In this exercise we look at 9 crystals that contain tungsten. Their minimum optical phonon frequency, volume per atom and density were calculated with PBEsol, using VASP, and are listed in the table. Unlike the other columns, the mean atomic mass is not calculated but taken from the formula.

| crystal | structure | min. optical phonon at Γ (cm⁻¹) | volume per atom (Å³) | mean atomic mass (u) | density (g/cm³) |
|---|---|---|---|---|---|
| CdWN2 | P6_3/mmc | 32.6 | 11.34 | 81.07 | 11.867 |
| WSiO4 | F-43m | 66.9 | 22.23 | 45.99 | 3.435 |
| ReW | Cmmm | 99.2 | 15.18 | 185.03 | 20.236 |
| PtRu2W | Heusler | 113.4 | 14.52 | 145.26 | 16.614 |
| TaRuWMo | F-43m | 122.5 | 15.44 | 140.45 | 15.104 |
| WMoSi2Ge2 | C2/m | 133.0 | 14.10 | 80.20 | 9.444 |
| WO2 | P4_2/mnm | 136.2 | 11.01 | 71.95 | 10.855 |
| TaNbW2 | P2/m | 140.4 | 16.47 | 160.38 | 16.173 |
| WSi2 | P6_222 | 154.6 | 13.32 | 80.00 | 9.970 |

The minimum optical phonon frequency and the volume per atom show no clear relation in this table. The minimum optical phonon frequency ranges from 32.6 cm⁻¹ for CdWN2 to 154.6 cm⁻¹ for WSi2.